Crystals that contain sulfur: volume per atom, density of states near the Fermi level and formation energy

For 8 crystals that contain sulfur, we calculate the volume per atom, density of states near the Fermi level and formation energy with PBEsol, running the calculations in VASP, and collect the results in the table below. Unlike the other columns, the mean atomic mass needs no calculation beyond the formula itself.

| crystal | structure | volume per atom (Å³) | DOS within 0.2 eV of the Fermi level (states/eV per atom) | mean atomic mass (u) | formation energy (eV/atom) |
|---|---|---|---|---|---|
| Li2TaNbS6 | R-3 | 18.432 | 0.1 | 48 | -0.9771 |
| GaInS2 | P4/mmm | 19.744 | 0.4 | 62 | -0.4308 |
| CuS | Cccm | 17.474 | 0.4 | 48 | -0.1560 |
| NbCrS4 | Cmmm | 18.289 | 0.5 | 46 | -0.7436 |
| Cu2TeS | I-42d | 20.234 | 0.7 | 72 | -0.1126 |
| Ti2P4S | P-6m2 | 21.091 | 0.7 | 36 | -0.1043 |
| Ti2InS4I | P4/mmm | 25.949 | 0.8 | 58 | -0.7644 |
| ScFeS3 | cubic perovskite | 17.210 | 1.0 | 39 | -0.5039 |

No crystal here has a formation energy above that of Ti2P4S, -0.1043 eV/atom, and none falls below that of Li2TaNbS6, -0.9771 eV/atom. This set of crystals reveals no clear connection between the formation energy and the density of states near the Fermi level.